### A computational survey of density, formation energy, band gap and bulk modulus in crystals of three elements

This table lists 13 crystals of three elements together with their density, formation energy, band gap and bulk modulus, each computed with PBE+D4 as implemented in CP2K.

```
crystal           density (g/cm³)  formation energy (eV/atom)  band gap (eV)  bulk modulus (GPa)
Mg4AgAu3 (Im-3m)            9.335                       -0.44            0.0               84.30
Mg4Ag3Au (Im-3m)            7.124                       -0.26            0.0               74.31
KBiO2 (R-3m)                6.583                       -1.36            0.9               70.62
ZnHgS2 (P-4m2)              6.058                       -0.57            0.5               66.15
In3SbAs2 (I-4m2)            5.527                       -0.11            0.0               49.39
In5As4P (R3m)               5.335                       -0.18            0.0               56.12
In2SbP (P-4m2)              5.239                       -0.08            0.0               51.01
In3AsP2 (I-4m2)             4.981                       -0.19            0.2               61.42
Al4BiSb3 (P-4m2)            4.718                       -0.03            1.0               51.33
La2Se2S (P-6m2)             4.513                       -1.79            1.0               51.32
CaCdCl4 (P2/m)              3.118                       -1.87            3.7               19.62
Al2SeS (P-6m2)              3.006                       -0.81            1.2               35.03
Mg2PCl (P-6m2)              2.063                       -0.96            0.9               47.66
```

A higher bulk modulus is, for the most part, accompanied by a higher density. Comparing In3AsP2 with In3SbAs2 illustrates a departure from the trend. With a bulk modulus of 61.42 GPa against 49.39 GPa, In3AsP2 might be expected to follow the pattern, yet its density of 4.981 g/cm³ is lower than the 5.527 g/cm³ found for In3SbAs2. The highest bulk modulus in the table belongs to Mg4AgAu3 (84.30 GPa), and the lowest to CaCdCl4 (19.62 GPa). The 3 crystals that contain magnesium have a mean bulk modulus of 68.76 GPa, compared with 51.20 GPa for the remainder.